**Table of lattice parameter c, mean nearest-neighbour distance and c-axis phonon-limited resistivity at 300 K for crystals of the WC type**

This entry collects lattice parameter c, mean nearest-neighbour distance and c-axis phonon-limited resistivity at 300 K for 14 crystals of the WC type. The values come from r2SCAN calculations carried out in the unnamed plane-wave code.

| crystal | c (Å) | mean nearest-neighbour distance (Å) | c-axis phonon-limited resistivity at 300 K (μΩ cm) |
|---|---|---|---|
| PtIr | 4.52 | 2.752 | 21.77 |
| GaAg | 4.40 | 2.795 | 11.69 |
| CuAg | 4.38 | 2.713 | 3.95 |
| IrRu | 4.32 | 2.670 | 8.28 |
| CuPt | 4.28 | 2.654 | 7.52 |
| AlRu | 3.87 | 2.547 | 1.52 |
| AlNi | 3.80 | 2.464 | 2.67 |
| MoSb | 3.57 | 2.728 | 22.18 |
| WGe | 3.55 | 2.567 | 7.42 |
| WSi | 3.49 | 2.513 | 9.68 |
| NbS | 3.31 | 2.525 | 13.05 |
| MoP | 3.18 | 2.453 | 9.10 |
| VS | 3.07 | 2.377 | 11.32 |
| WC | 2.84 | 2.199 | 12.66 |

- As a rule, though not always, a larger lattice parameter c comes with a larger mean nearest-neighbour distance.
- Compare CuPt and MoSb: the lattice parameter c is larger for CuPt (4.28 Å as opposed to 3.57 Å), yet the mean nearest-neighbour distance of CuPt is smaller, at 2.654 Å against 2.728 Å.
- The mean nearest-neighbour distance is largest for GaAg, at 2.795 Å, and smallest for WC, at 2.199 Å.